# Band gaps across a set of crystals that contain bismuth

The workflow computed band gaps for 10 crystals that contain bismuth. It used WC as the method and Quantum ESPRESSO as the program. The results are collected in the following table. Structure relaxation was done in a separate step with r2SCAN. The mean atomic mass is fixed by the composition. The calculations play no part in it.

| crystal | structure | mean atomic mass (u) | band gap (eV) |
|---|---|---|---|
| La2Al3BiO9 | P-3m1 | 47.4 | 2.918 |
| LaBiO3 | P-3m1 | 79.2 | 2.386 |
| NbBiO4 | Cmmm | 61.0 | 1.396 |
| NaBiO3 | R-3c | 56.0 | 0.503 |
| SrBiO3 | P2_1/c | 68.9 | 0.478 |
| InAg4Bi | P-6m2 | 125.9 | 0.000 |
| GaNiIrBi | Pmn2_1 | 132.4 | 0.000 |
| Ba6BiAsN2 | Fm-3m | 113.6 | 0.000 |
| InNi4Bi | P-6m2 | 93.1 | 0.000 |
| TaNb3Bi2As2 | Pmm2 | 128.4 | 0.000 |

In this table, a higher mean atomic mass tends to go with a smaller band gap. The tendency has exceptions. The tendency does not hold for every pair. For LaBiO3, the mean atomic mass is higher than for NaBiO3 (79.2 u and 56.0 u), but the band gap is larger (2.386 eV and 0.503 eV). The mean band gap is 1.536 eV for the 5 crystals that contain oxygen and 0.000 eV for all others.